Calculations with PBEsol in the unnamed plane-wave code supplied the Poisson's ratio and mean nearest-neighbour distance shown below for 11 crystals that contain tungsten.

| crystal | Poisson's ratio | mean nearest-neighbour distance (Å) |
|---|---|---|
| Ta3AgPtW3 (Pmmm) | 0.3650 | 2.760 |
| TaAlWMo (F-43m) | 0.4165 | 2.737 |
| RuW (WC type) | 0.3211 | 2.724 |
| WMoSiGe3 (Cm) | 0.1792 | 2.641 |
| Ti2CoW (P4/mmm) | 0.3456 | 2.618 |
| InWO3 (cubic perovskite) | 0.3084 | 2.145 |
| TiWN (P4/nmm) | 0.3177 | 2.130 |
| ZnWN2 (P6_3/mmc) | 0.3189 | 2.128 |
| WSn3O8 (Immm) | 0.2853 | 2.013 |
| NbWO4 (Cmmm) | 0.3048 | 1.990 |
| WTeO6 (R32) | 0.0470 | 1.908 |

As a rule, though not without exceptions, the crystals whose mean nearest-neighbour distance is larger also have the higher Poisson's ratio. The tendency does not hold for WMoSiGe3 and ZnWN2. With a mean nearest-neighbour distance of 2.641 Å, WMoSiGe3 exceeds ZnWN2 (2.128 Å), while its Poisson's ratio of 0.1792 is lower than the 0.3189 of ZnWN2. These calculations say nothing about whether each crystal can be prepared, and some of them exist only on paper.